Below are 20 crystals of space group R-3 with their volume per atom, band gap and density. The values were calculated with PW91, using VASP. For completeness: the mean atomic mass is derived from the formula alone.

| crystal | volume per atom (Å³) | band gap (eV) | density (g/cm³) | mean atomic mass (u) |
|---|---|---|---|---|
| C | 5.671 | 3.47 | 3.517 | 12 |
| MgSiO3 | 9.025 | 5.87 | 3.694 | 20 |
| MgTiO3 | 10.495 | 3.48 | 3.803 | 24 |
| CaSnB2O6 | 11.347 | 3.73 | 4.045 | 28 |
| MgSnO3 | 11.670 | 2.60 | 5.436 | 38 |
| SrSnB2O6 | 12.305 | 3.63 | 4.371 | 32 |
| SnPbB2O6 | 12.437 | 3.12 | 5.922 | 44 |
| ZnPtF6 | 13.263 | 1.93 | 5.860 | 47 |
| BaSnB2O6 | 13.277 | 3.61 | 4.673 | 37 |
| ZnWF6 | 14.201 | 0.00 | 5.309 | 45 |
| CdPtF6 | 14.954 | 2.04 | 5.851 | 53 |
| LiNbF6 | 15.582 | 5.30 | 2.848 | 27 |
| CaPtF6 | 16.150 | 2.50 | 4.487 | 44 |
| MnWF6 | 16.404 | 0.00 | 4.464 | 44 |
| Si | 18.273 | 0.00 | 2.552 | 28 |
| CoCu5Sn6 | 18.904 | 0.00 | 7.971 | 91 |
| NiCu5Sn6 | 19.022 | 0.00 | 7.920 | 91 |
| FeCu5Sn6 | 19.105 | 0.00 | 7.865 | 90 |
| Cu5AgSn6 | 20.160 | 0.00 | 7.810 | 95 |
| Ge | 21.844 | 0.00 | 5.521 | 73 |

- With one element replaced by the next down its group, the band gap falls throughout: CaSnB2O6 3.73 eV, SrSnB2O6 3.63 eV, BaSnB2O6 3.61 eV.
- On the whole, the volume per atom is smaller where the band gap is larger.
- Compare LiNbF6 with MgSnO3: band gap 5.30 eV against 2.60 eV, volume per atom 15.582 Å³ against 11.670 Å³. The band gap of LiNbF6 is larger, and still its volume per atom is larger.
- Split the table by whether the crystals contain copper: the 4 that do average 0.00 eV in band gap, the others 2.58 eV.

Densities from PW91 are usually slightly too low, because its volumes are usually slightly larger than measured.